The following table gives calculated maximum zone-centre phonon frequency without LO shift and Young's modulus for 7 crystals of space group Pm that contain copper. The calculations used PET-OMat-S as implemented in UPET 0.3.1.

```
crystal,"max. phonon at Γ, no LO shift (cm⁻¹)",Young's modulus (GPa)
In5Cu3,180,25.4
ZrCu2PbTe4,183,52.9
ZrCu2PbSe4,206,64.8
ZrCu2PbS4,332,77.9
Ni4CuAgSb2,231,84.6
Ti2Al2Cu3Ag,361,109.4
Al6Ni4CuPt,367,158.7
```

Where the maximum zone-centre phonon frequency without LO shift is higher, the Young's modulus is usually higher too. Take ZrCu2PbS4 and Ni4CuAgSb2. The maximum zone-centre phonon frequency without LO shift of ZrCu2PbS4 is higher, 332 cm⁻¹ against 231 cm⁻¹, but its Young's modulus, 77.9 GPa, is lower than that of Ni4CuAgSb2, 84.6 GPa. Al6Ni4CuPt shows the highest maximum zone-centre phonon frequency without LO shift in the table (367 cm⁻¹), while In5Cu3 shows the lowest maximum zone-centre phonon frequency without LO shift (180 cm⁻¹).